### Volume per atom and density of crystals of three elements

For 8 crystals of three elements, the volume per atom and density were calculated with PET-MAD-S 1.6 using UPET. The results are given in the table. The mean atomic mass is not a calculated result but follows directly from the chemical formula.

| crystal | volume per atom (Å³) | mean atomic mass (u) | density (g/cm³) |
|---|---|---|---|
| NaZnH3 (cubic perovskite) | 9.73 | 18.28 | 3.12 |
| LaInO3 (Pnma) | 14.04 | 60.35 | 7.14 |
| Al4CuPt (I422) | 15.33 | 61.09 | 6.62 |
| CuInS2 (I-42d) | 21.21 | 60.62 | 4.75 |
| Zn2P2O7 (C2/m) | 10.73 | 27.70 | 4.29 |
| TiWC2 (R-3m) | 10.22 | 63.93 | 10.39 |
| NbW3Mo2 (Amm2) | 16.19 | 139.39 | 14.30 |
| AuTe2I (Pmma) | 31.81 | 144.77 | 7.56 |

With some exceptions, the crystals with a higher mean atomic mass are also those with a larger volume per atom. TiWC2 and LaInO3 do not follow this trend. TiWC2 has the higher mean atomic mass (63.93 u against 60.35 u), but its volume per atom is smaller (10.22 Å³ against 14.04 Å³). AuTe2I has the largest volume per atom of all entries, 31.81 Å³, while NaZnH3 has the smallest volume per atom, 9.73 Å³.